### The band gap and mean nearest-neighbour distance of crystals of space group Pm that contain nitrogen as calculated

The table below lists 15 crystals of space group Pm that contain nitrogen together with their band gap and mean nearest-neighbour distance, all of which were calculated with PBE in VASP.

| crystal | band gap (eV) | mean nearest-neighbour distance (Å) |
|---|---|---|
| HfSi3GeSnN8 | 1.974 | 1.809 |
| SiGe4SnN8 | 1.695 | 1.836 |
| Hf2SiGe3N8 | 1.829 | 1.853 |
| Si3Pb3N8 | 0.000 | 1.865 |
| V3In3N8 | 1.299 | 1.881 |
| Al7GaN8 | 3.686 | 1.905 |
| YGa3N4 | 1.156 | 1.987 |
| ScGa2InN4 | 1.436 | 2.009 |
| AlGa3In4AsN7 | 0.000 | 2.049 |
| CrMo3CN3 | 0.000 | 2.123 |
| ScIn3N4 | 0.659 | 2.147 |
| LuSbPNF2 | 0.000 | 2.152 |
| TaNbVN3 | 0.000 | 2.166 |
| Zr3TiNb2N6 | 0.000 | 2.197 |
| In8As3N5 | 0.000 | 2.279 |

Although Hf2SiGe3N8 and Si3Pb3N8 hardly differ in mean nearest-neighbour distance (1.853 Å and 1.865 Å), they are clearly apart in band gap, the values being 1.829 eV for Hf2SiGe3N8 and 0.000 eV for Si3Pb3N8. Crystals with a larger mean nearest-neighbour distance tend to have a smaller band gap, although this is a tendency rather than a strict rule.

A counterexample is provided by ScGa2InN4, whose mean nearest-neighbour distance of 2.009 Å is larger than the 1.865 Å of Si3Pb3N8, while its band gap (1.436 eV) is nevertheless larger than the 0.000 eV of Si3Pb3N8. If we separate out the 3 crystals that contain germanium, their mean band gap is 1.833 eV, while the others average 0.686 eV.